Crystals of space group Pc compared by band gaps

For 8 crystals of space group Pc we tabulate the band gaps. These are computed results, obtained with LDA using SIESTA 5.4.2. Structural relaxation was carried out earlier with PBE and not repeated for these calculations. Unlike the other columns, the mean atomic mass is fixed by the formula and was not computed.

| crystal | band gap (eV) | mean atomic mass (u) |
|---|---|---|
| FeCo2Ni2Ru | 0.00 | 65.36 |
| ScAlGa2As4 | 0.62 | 63.88 |
| MnFeCoNi2 | 0.00 | 57.42 |
| ZrHfO4 | 3.71 | 55.62 |
| Zn2GeSnN4 | 0.84 | 47.27 |
| Ga3InO6 | 1.47 | 42.00 |
| AlGaPN | 0.00 | 35.42 |
| TiVO4 | 0.00 | 27.13 |

The mean band gap is 1.73 eV among the 3 crystals that contain oxygen and 0.29 eV among those that do not. The mean atomic mass and the band gap show no obvious connection across these crystals.